Listed below are the defect formation energy and density of states near the Fermi level of 12 point defects in crystals that contain gold, as calculated in VASP with PBEsol.

| crystal | crystal structure | defect | defect formation energy (eV) | DOS within 0.4 eV of the Fermi level (states/eV per atom) |
|---|---|---|---|---|
| Ti3Au | Pm-3n | Au vacancy, cell of 31 atoms | 4.5 | 1.183 |
| BeAu | P2_13 | Au vacancy, cell of 31 atoms | 1.3 | 0.266 |
| Y3Au2 | P4/mbm | Au vacancy, cell of 29 atoms | 2.5 | 1.128 |
| Y2CuAuSb4 | P-4m2 | Au-on-Sb antisite (site 3 of 3), cell of 32 atoms | 0.7 | 0.327 |
| Ag2AuSn | P4/mmm | Sn vacancy, cell of 31 atoms | 1.0 | 0.306 |
| AuSn4 | C2/c | N interstitial, cell of 31 atoms | 1.1 | 0.400 |
| TlAuP2 | R3m | P-on-Tl antisite, cell of 28 atoms | -1.6 | 0.500 |
| La2AuPt3Si4 | Amm2 | La vacancy (next to 2 Au, 8 Pt and 8 Si), cell of 29 atoms | 4.9 | 0.415 |
| Al4CuAu | Cccm | Al-on-Cu antisite, cell of 36 atoms | 0.6 | 0.327 |
| Hf2Au | I4/mmm | H interstitial, −0.75% biaxial strain in the (001) plane, cell of 28 atoms | -0.5 | 0.511 |
| Sc3AuRu2 | P4/mmm | C interstitial, cell of 25 atoms | 0.8 | 0.480 |
| Li2AlAuAs2 | R3m | Li vacancy (4-fold site), cell of 23 atoms | 0.9 | 0.127 |

Among these crystals, the defect formation energy is highest for the La vacancy in La2AuPt3Si4 (4.9 eV) and lowest for the P-on-Tl antisite in TlAuP2 (-1.6 eV). The defect formation energy does not appear to follow the density of states near the Fermi level in any consistent way across this set of crystals. Energies are reported for neutral defects, the atoms being exchanged with the pure elements.